Calculated minimum optical phonon frequency, band gap and volume per atom of crystals of two elements

Here are the calculated minimum optical phonon frequency, band gap and volume per atom of 8 crystals of two elements. Method: PBE+D3, run in SIESTA 5.4.2.

| crystal | min. optical phonon at Γ (cm⁻¹) | band gap (eV) | volume per atom (Å³) |
|---|---|---|---|
| ZnS (P6_222) | 52 | 1.8 | 18.057 |
| InSe (P6_3/mmc) | 19 | 0.2 | 30.390 |
| ZnSe (P6_222) | 58 | 0.8 | 21.059 |
| InSe (R3m) | 41 | 0.2 | 30.655 |
| AlN (wurtzite) | 238 | 4.3 | 10.547 |
| Lu2O3 (P-3m1) | 99 | 3.8 | 12.862 |
| InS (R3m) | 47 | 0.7 | 27.084 |
| ZnTe (P6_222) | 44 | 0.7 | 26.101 |

AlN has the highest minimum optical phonon frequency, at 238 cm⁻¹. InSe (P6_3/mmc) has the lowest minimum optical phonon frequency, at 19 cm⁻¹. Where the minimum optical phonon frequency is higher, the band gap is usually larger too. ZnSe is an exception. Its minimum optical phonon frequency is higher than that of ZnS (58 cm⁻¹ against 52 cm⁻¹), but its band gap is smaller (0.8 eV against 1.8 eV). Going down the group, the minimum optical phonon frequency goes up and down: ZnS 52 cm⁻¹, ZnSe 58 cm⁻¹, ZnTe 44 cm⁻¹.

PBE+D3 usually gives band gaps smaller than those measured.